# Minimum direct gaps of crystals that contain zirconium

The table lists the minimum direct gaps of 11 crystals that contain zirconium, calculated with PBEsol in SIESTA. Structures come from an earlier relaxation with r2SCAN. The mean atomic mass follows from the formula alone and was not calculated.

| crystal | structure | minimum direct gap (eV) | mean atomic mass (u) |
|---|---|---|---|
| Zr3N4 | I-43d | 1.6 | 47.10 |
| KLaZr2O6 | P4/mmm | 3.1 | 45.64 |
| BaZrTiSnO6 | P4mm | 2.0 | 49.11 |
| ZrHfO4 | P2_12_12 | 4.3 | 55.62 |
| ZrSeO | P4/nmm | 0.7 | 62.06 |
| ZrHf2TiO8 | I-42m | 3.4 | 52.01 |
| NaLaZr2O6 | I-42m | 3.6 | 44.03 |
| La4ZrSi2O12 | R-3 | 3.8 | 47.11 |
| NaLaZr2O6 | Imm2 | 3.7 | 44.03 |
| ZrHf2SiO8 | Pm | 2.5 | 50.36 |
| Zr3HfO8 | P-4m2 | 4.0 | 48.35 |

The minimum direct gap ranges from 0.7 eV for ZrSeO to 4.3 eV for ZrHfO4. No clear trend connects mean atomic mass with minimum direct gap in this table.